Here we collect the basal-plane product of resistivity and mean free path, basal-plane Drude plasma energy, elastic constant C12 and lattice parameter a of 13 crystals of space group I-4m2 that contain ruthenium. The values come from calculations with PBEsol, run in the unnamed code.

```
crystal    basal-plane product of resistivity and mean free path (×10⁻¹⁶ Ω m²)  basal-plane Drude plasma energy (eV)  C12 (GPa)  a (Å)
AlCuRu2                                                                  8.257                                 4.279     176.09   3.78
TiGaAgRu                                                                 9.678                                 4.652     197.01   3.76
TiAlAgRu                                                                 9.695                                 4.544     205.04   3.73
TiAgRu2                                                                  9.789                                 4.140     211.61   3.84
Cu2AgRu                                                                 13.745                                 2.850     183.17   3.74
TiPtRuSi2                                                               15.249                                 3.845     160.14   3.90
HfNiRuSi2                                                               15.808                                 3.991     155.85   3.79
ZrPtRuSi2                                                               16.157                                 4.321     153.44   3.94
HfPdRuSi2                                                               16.217                                 4.217     158.12   3.90
HfPtRuSi2                                                               16.220                                 4.390     164.30   3.93
NbAl2Ru                                                                 26.067                                 2.784     154.05   3.95
TaAl2Ru                                                                 28.250                                 2.881     158.76   3.94
TiCuAgRu                                                                33.449                                 2.399     215.78   3.60
```

In most cases, a higher elastic constant C12 comes with a smaller lattice parameter a. HfPtRuSi2 and HfNiRuSi2 go against this trend. HfPtRuSi2 has the higher elastic constant C12 of the two, 164.30 GPa against 155.85 GPa. Yet its lattice parameter a is larger: 3.93 Å against 3.79 Å. TiAgRu2 likewise goes against the tendency when set beside Cu2AgRu. Its elastic constant C12 of 211.61 GPa exceeds the 183.17 GPa of Cu2AgRu. However, the lattice parameter a of TiAgRu2 is larger: 3.84 Å, against 3.74 Å for Cu2AgRu. We can split the table in two. The 3 crystals that contain copper average 3.71 Å in lattice parameter a. The others average 3.87 Å.